The table lists the band gaps of 9 crystals that contain aluminium, calculated with PBE+SOC in GPAW 26.7.0. The structures used here come from an earlier relaxation with PBE. The mean atomic mass is simply worked out from the formula, not obtained from the calculations.

```json
[
  {"crystal": "AlGa2P3 (P3m1)", "mean atomic mass (u)": 43.23, "band gap (eV)": 1.63},
  {"crystal": "AlGaInP3 (P3m1)", "mean atomic mass (u)": 50.74, "band gap (eV)": 0.87},
  {"crystal": "Al2GaAs2P (Imm2)", "mean atomic mass (u)": 50.75, "band gap (eV)": 1.44},
  {"crystal": "AlGa2As3 (P3m1)", "mean atomic mass (u)": 65.20, "band gap (eV)": 0.46},
  {"crystal": "AlGaInAs3 (P3m1)", "mean atomic mass (u)": 72.72, "band gap (eV)": 0.00},
  {"crystal": "Al3GaSb4 (P-43m)", "mean atomic mass (u)": 79.71, "band gap (eV)": 0.19},
  {"crystal": "AlGa2Sb3 (P3m1)", "mean atomic mass (u)": 88.62, "band gap (eV)": 0.00},
  {"crystal": "LaAlRu (Imma)", "mean atomic mass (u)": 88.99, "band gap (eV)": 0.00},
  {"crystal": "AlAgTe2 (I-42d)", "mean atomic mass (u)": 97.51, "band gap (eV)": 0.83}
]
```

The band gap mostly runs against the mean atomic mass: crystals with a higher mean atomic mass generally show a smaller band gap. Not every pair follows the tendency. AlAgTe2 has the higher mean atomic mass (97.51 u, compared with 72.72 u for AlGaInAs3), yet its band gap is larger (0.83 eV, compared with 0.00 eV). Among the crystals, 3 contain phosphorus. Their mean band gap is 1.31 eV, while the other crystals have a mean of 0.25 eV. Consider AlGa2P3 1.63 eV, AlGa2As3 0.46 eV, AlGa2Sb3 0.00 eV. Replacing one element with the next one down its group lowers the band gap at every step.